## Computed minimum direct gaps of crystals of space group I-4

This log entry collects the minimum direct gaps of 9 crystals of space group I-4, calculated at the G0W0@PBE level in VASP 6.6.1. The geometries used here come from an earlier relaxation with PBE. The mean atomic mass is not a calculated result but follows directly from the formula.

| crystal | mean atomic mass (u) | minimum direct gap (eV) |
|---|---|---|
| ZrHfGe2O8 | 45.2 | 5.91 |
| AlPO4 | 20.3 | 8.86 |
| InPS4 | 45.7 | 3.77 |
| Ga5As4P | 67.9 | 1.20 |
| ScPO4 | 23.3 | 7.36 |
| SiGeS4 | 38.2 | 4.02 |
| BPO4 | 17.6 | 10.47 |
| GaPO4 | 27.4 | 7.94 |
| GaPSe4 | 69.4 | 2.94 |

The largest minimum direct gap in the table belongs to BPO4 (10.47 eV), the smallest minimum direct gap to Ga5As4P (1.20 eV). As a rule, though with exceptions, the mean atomic mass is lower in crystals whose minimum direct gap is larger. Compared with SiGeS4, ZrHfGe2O8 has a larger minimum direct gap, 5.91 eV against 4.02 eV, and nevertheless a higher mean atomic mass, 45.2 u against 38.2 u. Averaged over the 5 crystals that contain oxygen, the minimum direct gap is 8.11 eV. The remaining crystals average 2.98 eV.